Density and mean nearest-neighbour distance of crystals with the half-Heusler structure

The table below gives calculated values of the density and mean nearest-neighbour distance for 12 crystals with the half-Heusler structure. All calculations used LDA as implemented in Quantum ESPRESSO.

| crystal | density (g/cm³) | mean nearest-neighbour distance (Å) |
|---|---|---|
| LiGaSi | 3.62 | 2.499 |
| SrHF | 3.91 | 2.458 |
| LiZnAs | 5.02 | 2.510 |
| MgAgSb | 6.43 | 2.772 |
| PbClF | 6.62 | 2.773 |
| ZrPdSi | 6.96 | 2.595 |
| NbCoSn | 9.00 | 2.531 |
| ScAuSn | 9.33 | 2.752 |
| HfCoSi | 9.66 | 2.456 |
| NbPtSi | 10.15 | 2.561 |
| RuWSi | 11.00 | 2.485 |
| HfPtSn | 13.27 | 2.714 |

In the present data, density and mean nearest-neighbour distance vary largely independently of each other. PbClF shows the largest mean nearest-neighbour distance in the set, 2.773 Å, and HfCoSi the smallest, 2.456 Å.